# Results for hafnium-doped crystals: maximum gap near the Fermi level and substitution energy

Listed below are 16 hafnium-doped crystals with their maximum gap near the Fermi level and substitution energy, as obtained from PBEsol calculations in VASP 6.6.1.

```
crystal	crystal structure	defect	max. gap near the Fermi level (eV)	substitution energy (eV)
Lu2O3	P-3m1	Hf-doped, −1.5% biaxial strain in the (0001) plane, cell of 30 atoms	3.8	1.962
NbAlO4	C2/m	Hf-doped, cell of 36 atoms	3.4	0.568
ScAlO3	Pnma	Hf-doped, cell of 40 atoms	4.6	2.202
Y2AlGaO6	R3	Hf-doped, cell of 40 atoms	3.9	1.880
Ba2TiSnO6	Fm-3m	Hf-doped, cell of 40 atoms	2.8	-5.810
AlGa2In2P5	R3m	Hf-doped, cell of 30 atoms	0.8	0.051
LuNiSb	half-Heusler	Hf-doped, cell of 24 atoms	0.3	0.693
MgTa2O6	P4_2/mnm	Hf-doped, cell of 36 atoms	3.1	0.502
LuYTa2O8	C2	Hf-doped, cell of 24 atoms	3.9	0.861
Sc2TaNbO8	P2	Hf-doped, cell of 24 atoms	3.7	1.021
LiPb2BiO6	R3	Hf-doped, cell of 30 atoms	1.0	-7.881
Li2TaSbO6	R3	Hf-doped, cell of 40 atoms	3.0	0.919
Mg2TiGeO6	R3	Hf-doped, cell of 40 atoms	3.3	-0.886
ZrTiO4	P2/c	Hf-doped, cell of 24 atoms	3.0	-0.272
LiTaO3	R3c	Hf-doped, cell of 40 atoms	3.3	1.128
Zr3Ge3N8	R3	Hf-doped, cell of 28 atoms	2.2	-0.218
```

For most crystals in the table, a higher substitution energy is accompanied by a larger maximum gap near the Fermi level. Against this tendency, the maximum gap near the Fermi level of Hf-doped LuNiSb (0.3 eV) is smaller than that of Hf-doped Mg2TiGeO6 (3.3 eV), even though the substitution energy of Hf-doped LuNiSb (0.693 eV) is higher than that of Hf-doped Mg2TiGeO6 (-0.886 eV). A further exception is found for Hf-doped AlGa2In2P5 and Hf-doped Ba2TiSnO6: the substitution energy of Hf-doped AlGa2In2P5 is higher (0.051 eV against -5.810 eV), yet its maximum gap near the Fermi level is smaller (0.8 eV against 2.8 eV). The substitution energy ranges from -7.881 eV for Hf-doped LiPb2BiO6 to 2.202 eV for Hf-doped ScAlO3. A mean substitution energy of -2.323 eV is obtained for the 3 crystals that contain titanium, compared with 0.284 eV for the others. Only neutral defects are included, and their energies are taken relative to the pure elements with which atoms are exchanged.